For 12 sheets that contain sulfur, the band gap and interlayer binding energy were computed with r2SCAN+D3(BJ), using GPAW 26.7.0. The results are given in the table.

```
crystal                          form  band gap (eV)  binding energy of the two layers (J/m²)
TaS2               parallel, S over S          0.000                                    0.298
BiSbTe2S      turned 180°, Te over Te          0.682                                    0.310
GaInS2      parallel, S over a hollow          1.867                                    0.252
GeSeS         turned 180°, Se over Se          0.204                                    0.296
GaInSeS    parallel, Se over a hollow          1.696                                    0.251
MoTeS            parallel, Te over Mo          0.000                                    0.427
Bi2S3     parallel, S over a deeper S          1.118                                    0.288
In2SeS         turned 180°, S over In          1.641                                    0.250
GaS               parallel, S over Ga          2.420                                    0.255
Al2SeS           parallel, Se over Al          2.045                                    0.237
HfSeS         turned 180°, Se over Hf          1.127                                    0.294
SnSeS         turned 180°, Se over Se          1.130                                    0.276
```

Crystals with a larger band gap mostly have a lower interlayer binding energy, though this is a tendency and not a strict rule. Compare GaS with In2SeS. Although GaS has the larger band gap (2.420 eV versus 1.641 eV), its interlayer binding energy of 0.255 J/m² is higher than the 0.250 J/m² of In2SeS. The interlayer binding energy ranges from 0.237 J/m² for Al2SeS to 0.427 J/m² for MoTeS.